This table reports calculated band gaps for 14 crystals that contain silicon. The calculations were made with r2SCANh in VASP 6.6.1. The structures used here had previously been relaxed with PBEsol. The mean atomic mass is fixed by the formula of each crystal and is therefore not a calculated result.

```
crystal            mean atomic mass (u)  band gap (eV)
Y3Si6N11 (P4bm)                    29.5          4.242
Si5Ge3 (P-43m)                     44.8          1.141
Si3N4 (P6_3/m)                     20.0          5.779
SiO2 (P4_2/mnm)                    20.0          7.331
SiC (zinc blende)                  20.0          2.303
Si2GeO6 (C2)                       25.0          6.427
Si3N4 (I-43d)                      20.0          5.512
Si2CO6 (C222)                      18.2          7.536
SiO2 (P4_12_12)                    20.0          7.149
HfSiO4 (P-42_1m)                   45.1          4.636
SiO2 (Fd-3m)                       20.0          6.845
HfPtSi (Pnma)                     133.9          0.000
Si2N2O (Cmc2_1)                    20.0          6.360
TiSiO4 (Cmcm)                      23.3          2.906
```

The band gap ranges from 0.000 eV for HfPtSi to 7.536 eV for Si2CO6. The table shows a general trend of smaller band gaps in crystals with higher mean atomic masses.

The tendency does not hold for Si2GeO6 and SiC. The mean atomic mass is 25.0 u for Si2GeO6 and 20.0 u for SiC, so it is higher for Si2GeO6, whereas the band gap of Si2GeO6 (6.427 eV) is larger than that of SiC (2.303 eV). Si5Ge3 and HfSiO4 are almost alike in mean atomic mass, at 44.8 u and 45.1 u, while their band gap differs clearly, being 1.141 eV for Si5Ge3 and 4.636 eV for HfSiO4.